Crystals of space group P2/m: calculated minimum direct gap and formation energy

The table below lists minimum direct gap and formation energy for 9 crystals of space group P2/m. All values were calculated with optB88-vdW in SIESTA.

```json
[
  {"crystal": "Cd4SiSnO8", "minimum direct gap (eV)": 0.570, "formation energy (eV/atom)": -1.71},
  {"crystal": "HfSeS", "minimum direct gap (eV)": 0.807, "formation energy (eV/atom)": -1.69},
  {"crystal": "TaBiBr8", "minimum direct gap (eV)": 0.656, "formation energy (eV/atom)": -1.17},
  {"crystal": "Pb4TeSeS2", "minimum direct gap (eV)": 0.454, "formation energy (eV/atom)": -0.64},
  {"crystal": "PtSnS4", "minimum direct gap (eV)": 0.922, "formation energy (eV/atom)": -0.67},
  {"crystal": "ZrSeS", "minimum direct gap (eV)": 0.644, "formation energy (eV/atom)": -1.71},
  {"crystal": "ZrHfS4", "minimum direct gap (eV)": 0.963, "formation energy (eV/atom)": -1.89},
  {"crystal": "Y6ScInN8", "minimum direct gap (eV)": 0.531, "formation energy (eV/atom)": -1.95},
  {"crystal": "TaSbBr8", "minimum direct gap (eV)": 0.489, "formation energy (eV/atom)": -1.13}
]
```

We find no clear connection between the minimum direct gap and the formation energy in this set. At the two ends of the formation energy range sit Pb4TeSeS2, with -0.64 eV/atom, and Y6ScInN8, with -1.95 eV/atom. For TaBiBr8 and ZrSeS, the minimum direct gap is almost the same (0.656 eV and 0.644 eV), while the formation energy differs markedly (-1.17 eV/atom and -1.71 eV/atom).